Collected below are the ionisation energy and band gap of 9 sheets that contain gallium, obtained from LDA calculations carried out with SIESTA. Geometries were taken from an earlier relaxation with PBE.

| crystal | ionisation energy (eV) | band gap (eV) |
|---|---|---|
| Ga3TeSe2 | 5.67 | 1.51 |
| Ga6Te2SeS3 | 5.76 | 1.65 |
| Ga3TeSeS | 5.73 | 1.60 |
| Ga3TeS2 | 5.74 | 1.64 |
| Al4Ga2Se3S3 | 5.94 | 1.99 |
| GaInS2 | 6.44 | 1.80 |
| GaS | 6.35 | 2.27 |
| Al2Ga4Se3S3 | 5.99 | 2.11 |
| Ga6Te2Se3S | 5.70 | 1.54 |

Within this set, GaS shows the largest band gap and Ga3TeSe2 the smallest. Broadly speaking, band gap and ionisation energy move together: the crystals whose band gap is larger mostly show a higher ionisation energy. Counter to this trend, the band gap of Al2Ga4Se3S3 (2.11 eV) is larger than that of GaInS2 (1.80 eV), and yet the ionisation energy of Al2Ga4Se3S3 (5.99 eV) is lower than that of GaInS2 (6.44 eV).